Crystals of space group F-43m: heat capacity at 300 K and maximum zone-centre phonon frequency without LO shift

UPET 0.3.1 calculations at the PET-OMAD-S level provide the heat capacity at 300 K and maximum zone-centre phonon frequency without LO shift listed here for 15 crystals of space group F-43m.

| crystal | isobaric heat capacity at 300 K (J/(K·mol of atoms)) | max. phonon at Γ, no LO shift (cm⁻¹) |
|---|---|---|
| Na2AgSn | 25.8 | 197.0 |
| Li2AgPb | 24.3 | 301.9 |
| TaW2Mo | 23.8 | 222.3 |
| Li2AuSn | 23.5 | 344.2 |
| Li2InAu | 23.4 | 355.9 |
| Li2ZnGe | 23.2 | 373.5 |
| Li2PdSb | 23.1 | 363.7 |
| Li2InPd | 23.1 | 377.7 |
| Li2PtSb | 23.0 | 369.4 |
| Li2InPt | 23.0 | 378.7 |
| MoTeS | 22.7 | 424.3 |
| Li2InRh | 22.6 | 387.8 |
| Li2GaRh | 22.0 | 430.6 |
| Li2AlRh | 21.4 | 442.1 |
| Be5Co | 17.1 | 1003.7 |

- With 25.8 J/(K·mol of atoms), Na2AgSn has the highest heat capacity at 300 K listed, while Be5Co has the lowest at 17.1 J/(K·mol of atoms).
- Maximum zone-centre phonon frequency without LO shift and heat capacity at 300 K tend to move in opposite directions here: a higher heat capacity at 300 K mostly comes with a lower maximum zone-centre phonon frequency without LO shift.
- One exception is Li2InPd: its heat capacity at 300 K is higher than that of Li2PtSb (23.1 J/(K·mol of atoms) against 23.0 J/(K·mol of atoms)), yet its maximum zone-centre phonon frequency without LO shift is higher (377.7 cm⁻¹ against 369.4 cm⁻¹).